**Films with (001) faces: surface energy and mean nearest-neighbour distance**

For 15 films with (001) faces, the chgnet package calculations at the CHGNet 0.3.0 level give the surface energy and mean nearest-neighbour distance shown below.

```
crystal      crystal structure    film  surface energy (J/m²)  mean nearest-neighbour distance (Å)
Cs2Se(001)                Pnma  10.7 Å                   0.05                               3.4810
V4GaS8(001)              F-43m   9.6 Å                   0.16                               2.2725
CaMoO4(001)             I4_1/a  11.3 Å                   0.27                               1.9078
GeSnO4(001)             I4_1/a   8.0 Å                   0.34                               1.8566
Ga(001)                   Cmce   4.6 Å                   0.35                               2.4746
Au(001)                    fcc   8.3 Å                   0.42                               2.8648
CoS2(001)                 Pa-3  10.8 Å                   0.47                               2.1761
FeSb2(001)                Pnnm   4.7 Å                   0.55                               2.4642
TiN(001)             rock salt  10.6 Å                   0.79                               2.0699
SrSnO3(001)               Pnma   5.8 Å                   0.81                               2.0991
HfSO(001)                P2_13   5.6 Å                   0.83                               2.1300
CoSi(001)                P2_13   6.6 Å                   0.95                               2.2887
FeNi(001)                 Cccm   8.7 Å                   1.57                               2.4665
Ni(001)                    fcc   5.2 Å                   2.02                               2.4417
MoB(001)                  Cmcm   4.6 Å                   2.36                               2.0640
```

The mean nearest-neighbour distance does not follow the surface energy in any clear way.